**Point defects in crystals that contain sulfur, change in volume per atom and maximum gap near the Fermi level**

Calculated change in volume per atom and maximum gap near the Fermi level for 10 point defects in crystals that contain sulfur (r2SCAN, the unnamed code).

| crystal | crystal structure | defect | change in volume (%) | max. gap near the Fermi level (eV) |
|---|---|---|---|---|
| MgS | P6_3mc | Li-doped, cell of 48 atoms | -0.097 | 3.91 |
| GeS2 | I-42d | Si-doped, cell of 48 atoms | -0.496 | 2.97 |
| Bi2S3O12 | C2/c | Ti-doped, cell of 34 atoms | -0.748 | 2.33 |
| Li3NbS4 | P-43m | 8.33% Ga | 3.458 | 1.80 |
| Zn2GaCuS4 | I-42m | Al-doped, cell of 32 atoms | 1.391 | 1.65 |
| BaS | rock salt | 6.25% N | -1.689 | 1.51 |
| ZnCu2GeS4 | I-42m | Si-doped, cell of 40 atoms | -0.658 | 0.90 |
| Cu2ZnSnS4 | I-4 | Ta-doped, cell of 32 atoms | -0.672 | 0.73 |
| PtS | P4_2/mmc | Pd-doped, cell of 32 atoms | 0.064 | 0.69 |
| Mg2InAgS4 | I-42m | 25% Bi | 8.900 | 0.34 |

Of all entries, Mg2InAgS4 with 25% Bi shows the largest change in volume per atom (8.900 %) and BaS with 6.25% N the smallest (-1.689 %). In this table the maximum gap near the Fermi level and the change in volume per atom show no clear relation.